# Results for films with (11-20) faces that contain sulfur: electron affinity, minimum direct gap and ionisation energy

Below are calculated values for 8 films with (11-20) faces that contain sulfur. The table gives the electron affinity, minimum direct gap and ionisation energy, computed with LAK in VASP. Relaxation of the structures was done earlier, with r2SCAN.

```
crystal	crystal structure	film	electron affinity (eV)	minimum direct gap (eV)	ionisation energy (eV)
MgHg2S3(11-20)	P3m1	8.2 Å	4.4	1.829	6.20
CdHgSeS(11-20)	P3m1	8.5 Å	4.4	1.677	6.03
Cd2TeS(11-20)	R3m	8.7 Å	3.9	1.903	5.79
HgPbS2(11-20)	R3m	6.1 Å	3.8	1.943	5.56
Pb3Se2S(11-20)	P-3m1	8.5 Å	3.2	1.695	4.75
PbS(11-20)	P6_3mc	8.2 Å	3.2	1.932	4.78
RbYS2(11-20)	R-3m	8.2 Å	1.8	2.963	4.80
Li2S(11-20)	P6_3/mmc	3.9 Å	1.7	3.292	4.98
```

At the top of the range in minimum direct gap is Li2S(11-20), with 3.292 eV. At the bottom is CdHgSeS(11-20), with 1.677 eV. As a tendency, the electron affinity is smaller in crystals whose minimum direct gap is larger. Compare Cd2TeS(11-20) with Pb3Se2S(11-20). The minimum direct gap is 1.903 eV for Cd2TeS(11-20) and 1.695 eV for Pb3Se2S(11-20). The electron affinity is 3.9 eV for Cd2TeS(11-20) and 3.2 eV for Pb3Se2S(11-20), so it is larger for the crystal with the larger minimum direct gap. Compare CdHgSeS(11-20) (minimum direct gap 1.677 eV, electron affinity 4.4 eV) with Pb3Se2S(11-20) (minimum direct gap 1.695 eV, electron affinity 3.2 eV). The minimum direct gaps nearly match, the electron affinities do not.